Below you find the mean nearest-neighbour distance and formation energy of 9 crystals that contain ruthenium. None of these values were measured. They were calculated with LDA in VASP 6.6.1.

| crystal | structure | mean nearest-neighbour distance (Å) | formation energy (eV/atom) |
|---|---|---|---|
| Al4CuRu | Cmmm | 2.561 | -0.3597 |
| Al6CuRu | P-6m2 | 2.473 | -0.2642 |
| ThRu2Ge2 | I4/mmm | 2.584 | -0.7065 |
| NiRu | R-3m | 2.538 | 0.1653 |
| NiRu5 | P-6m2 | 2.564 | 0.0489 |
| Ru2Si | P6_3/mmc | 2.460 | -0.1697 |
| TaAlRu2 | P4/mmm | 2.631 | -0.6362 |
| TaNbRu6 | P4/mmm | 2.710 | -0.1490 |
| NiRuSiGe | Pm | 2.339 | -0.4859 |

Sorting the crystals by formation energy does not sort them by mean nearest-neighbour distance. No clear link between the two appears here. Let us start with the formation energy. NiRu has the highest formation energy in the table, at 0.1653 eV/atom. ThRu2Ge2 has the lowest, at -0.7065 eV/atom.